**Calculated gap between filled and empty levels and maximum atomic spin moment for point defects in crystals that contain tantalum**

Here you will find 9 point defects in crystals that contain tantalum together with their gap between filled and empty levels and maximum atomic spin moment. Every value comes from an LAK calculation run in VASP. We started from structures that had been relaxed with PBE.

```
crystal     crystal structure                                             defect  gap between filled and empty levels (eV)  max. spin moment of an atom (μB)
Li2TaNbO6                  R3                         Hg-doped, cell of 40 atoms                                     0.000                              0.23
Sr2TaAlO6               Fm-3m                Sr-on-Ta antisite, cell of 40 atoms                                     0.000                              0.28
LaTaO4                 P2_1/c                       Ta vacancy, cell of 23 atoms                                     1.176                              0.38
LuYTa2O8                   C2  Lu-on-Ta antisite (site 1 of 2), cell of 24 atoms                                     0.382                              0.53
Lu2TaNbO8                  P2  Ta-on-Lu antisite (site 1 of 2), cell of 24 atoms                                     0.178                              0.57
LiTaNbAgO6                 C2                  Nb interstitial, cell of 31 atoms                                     0.604                              0.65
NaTa2AgS6                C2/m                          W-doped, cell of 30 atoms                                     0.158                              0.76
TaNbO5                     Pm                       Ta vacancy, cell of 27 atoms                                     0.000                              0.93
Ta3VO10                  Amm2         Ta vacancy (site 3 of 3), cell of 27 atoms                                     0.000                              0.97
```

Knowing the gap between filled and empty levels of a crystal here tells you little about its maximum atomic spin moment. If you sort by maximum atomic spin moment, the Ta vacancy in Ta3VO10 comes out on top with 0.97 μB, while Hg-doped Li2TaNbO6 sits at the bottom with 0.23 μB.